Crystals that contain tin and their calculated band gap and effective hole mass

Calculations with LDA in SIESTA supply the band gap and effective hole mass of 8 crystals that contain tin, and these values make up the table below. The mean atomic mass in the table is not a result of the calculations. It follows directly from the chemical formula.

| crystal | band gap (eV) | hole mass (mₑ) | mean atomic mass (u) |
|---|---|---|---|
| K2SnO3 (Pnma) | 2.250 | 3.295 | 40.82 |
| ZnSnO2 (P4mm) | 1.287 | 1.526 | 54.02 |
| SnSiO4 (P321) | 2.054 | 1.403 | 35.13 |
| Sr2HfSnO6 (P4/m) | 3.354 | 1.091 | 56.84 |
| SrSnO3 (P4/mbm) | 1.743 | 0.959 | 50.87 |
| Sn2IF3 (Cmcm) | 2.160 | 0.543 | 70.22 |
| ZnSn3O4 (P4mm) | 0.344 | 0.438 | 60.69 |
| SnC (P6_3mc) | 1.165 | 0.244 | 65.36 |

The effective hole mass and the mean atomic mass tend to move in opposite directions: where the effective hole mass is larger, the mean atomic mass is mostly lower. The tendency does not hold in every case. Compare K2SnO3 and SnSiO4: the former has the larger effective hole mass (3.295 mₑ against 1.403 mₑ), but its mean atomic mass is higher (40.82 u against 35.13 u). Of the crystals in the table, K2SnO3 has the largest effective hole mass, at 3.295 mₑ, and SnC the smallest, at 0.244 mₑ.